# Transverse speed of sound, lattice parameter c and c-axis thermal expansion coefficient at 300 K of crystals with the hcp structure from calculation

Calculations with PET-OMAD-S in UPET supplied the transverse speed of sound, lattice parameter c and c-axis thermal expansion coefficient at 300 K shown here for 11 crystals with the hcp structure.

```
crystal  transverse speed of sound (km/s)   c (Å)  c-axis thermal expansion coefficient at 300 K (×10⁻⁶/K)
Na                                  1.618  6.0630                                                     49.7
Pb                                  0.811  5.7386                                                     32.6
Mg                                  3.303  5.1524                                                     25.8
Lu                                  1.590  5.4471                                                     13.1
Re                                  2.485  4.4420                                                     11.8
Be                                  8.359  3.5511                                                     10.6
Ru                                  3.900  4.2442                                                      9.4
Ir                                  2.802  4.4173                                                      7.2
Tc                                  2.985  4.3606                                                      7.0
Os                                  3.235  4.3062                                                      5.9
Ag                                  1.948  4.7196                                                    -47.1
```

Lattice parameter c and transverse speed of sound tend to move in opposite directions here: where the lattice parameter c is larger, the transverse speed of sound is usually lower. Mg and Ir run against this tendency: Mg has the larger lattice parameter c of the two (5.1524 Å against 4.4173 Å), yet its transverse speed of sound is higher (3.303 km/s against 2.802 km/s). Be has the highest transverse speed of sound in the table, at 8.359 km/s, and Pb the lowest, at 0.811 km/s.